### Calculated minimum direct gap, lattice parameter a and refractive index of crystals of space group Pm

For 11 crystals of space group Pm, the minimum direct gap, lattice parameter a and refractive index below were computed with PBE using the unnamed plane-wave code.

```
crystal    minimum direct gap (eV)   a (Å)  long-wavelength refractive index
Si5GeN8                      4.048  7.7213                             2.102
Si2GeN4                      3.600  7.8067                             2.134
HfSi4GeN8                    2.832  7.9213                             2.226
Si4GeSnN8                    2.726  7.8899                             2.184
ZrSi4GeN8                    2.610  7.9241                             2.261
ZrSi2N4                      2.261  7.8569                             2.400
SiGe5N8                      2.228  8.0404                             2.248
Al3InN4                      2.010  5.2345                             2.300
Si7SnC8                      1.583  5.4719                             2.740
Si4GePbN8                    1.560  7.8702                             2.359
Hf5GeN8                      1.352  8.1076                             2.565
```

Si7SnC8 has the highest refractive index in the table, 2.740, and Si5GeN8 the lowest, 2.102. Where the refractive index is higher, the minimum direct gap tends to be smaller. The trend fails for ZrSi2N4 against Al3InN4. With the higher refractive index (2.400 against 2.300), ZrSi2N4 has the larger minimum direct gap (2.261 eV against 2.010 eV).